**Work function and energy above the bulk across sheets that contain vanadium**

The values below are calculated with rev-vdW-DF2 in Quantum ESPRESSO and cover the work function and energy above the bulk of 6 sheets that contain vanadium.

```
crystal,form,work function (eV),energy above the bulk (J/m²)
VGe2As,2 layers,4.684,0.707
VMoTe4,single layer,5.095,0.419
VSe2,2 layers,5.317,0.385
VS2,2 layers,5.739,0.467
VWMoS6,2 layers,6.032,0.450
VWS4,single layer,6.040,0.427
```

VWS4 has the largest work function in the table (6.040 eV), and VGe2As has the smallest work function (4.684 eV). Knowing the energy above the bulk of a crystal here says little about its work function. Separating the 3 crystals that contain sulfur from the rest gives mean values of work function of 5.937 eV and 5.032 eV, respectively.